**Crystals of space group C2/c: volume per atom, effective hole mass and band gap**

Listed here are 10 crystals of space group C2/c together with their volume per atom, effective hole mass and band gap. The calculations used r2SCAN as implemented in VASP 6.6.1.

| crystal | volume per atom (Å³) | hole mass (mₑ) | band gap (eV) |
|---|---|---|---|
| Na3BS3 | 20.34 | 1.88 | 2.981 |
| CsGaS2 | 31.50 | 2.17 | 3.764 |
| PdP2 | 16.83 | 0.89 | 0.559 |
| CO2 | 7.68 | 1.82 | 7.693 |
| NaCdBO3 | 11.84 | 1.60 | 2.703 |
| Na3BSe3 | 23.32 | 1.50 | 2.452 |
| KSbS2 | 29.84 | 0.88 | 1.791 |
| K2As4S7 | 25.83 | 1.57 | 2.001 |
| LaNbS4 | 23.58 | 0.50 | 0.788 |
| NaSbO2 | 15.29 | 0.94 | 1.719 |

Volume per atom ranges from 7.68 Å³ for CO2 up to 31.50 Å³ for CsGaS2. No clear trend links band gap to volume per atom in this set. The mean volume per atom is 11.60 Å³ among the 3 crystals that contain oxygen and 24.46 Å³ among the others.